Formation energy and effective electron mass of crystals of four elements

Below are the formation energy and effective electron mass for 19 crystals of four elements, calculated with revPBE as implemented in SIESTA 5.4.2. Unlike the other columns, the mean atomic mass is simply worked out from the formula.

```
crystal      structure  mean atomic mass (u)  formation energy (eV/atom)  electron mass (mₑ)
Mg2Hg2TeSe3         Cm                101.79                      -0.738                0.09
In4TeSe2S           Cm                 97.11                      -0.459                0.59
BeCd2HgSe4          Pm                 93.79                      -0.526                0.08
Ga4TeSe2S           Cm                 74.56                      -0.457                1.48
InAgPCl           P3m1                 72.28                      -0.391                0.11
Mg2Zn2TeSe3         Cm                 67.99                      -0.861                0.14
LaTaGe2O8        I-4m2                 49.43                      -2.197                0.42
ZrHfGe2O8          I-4                 45.25                      -2.449                0.74
ScAlAg2O4        P-3m1                 43.96                      -1.978                0.45
AlGaIn2O6           R3                 42.23                      -1.768                0.20
ZnInSiN3            Cc                 41.72                      -0.465                0.21
In2SiGeO7         C2/m                 40.21                      -1.772                0.27
Ca2ZrSnO6       P4/mmm                 38.61                      -2.479                0.31
InPN2O              Cm                 37.96                      -0.404                0.38
Li2WGeO6          P4/m                 36.63                      -1.842                0.31
Al2GaInO6           Pm                 33.45                      -2.081                0.28
CdSi2GeO7           C2                 32.11                      -1.861                0.36
Na2Li2SeS3        P3m1                 29.38                      -0.876                0.45
MgZnSi2O6           Cm                 24.18                      -2.135                0.33
```

Of all the entries, Ga4TeSe2S shows the largest effective electron mass (1.48 mₑ) and BeCd2HgSe4 the smallest (0.08 mₑ). The formation energy does not follow the effective electron mass in any clear way in this set. Averaged over the 3 entries that contain sulfur, the effective electron mass is 0.84 mₑ, while the remaining crystals average 0.29 mₑ.

These results do not show whether each crystal can be made in practice, and some of them exist only on paper.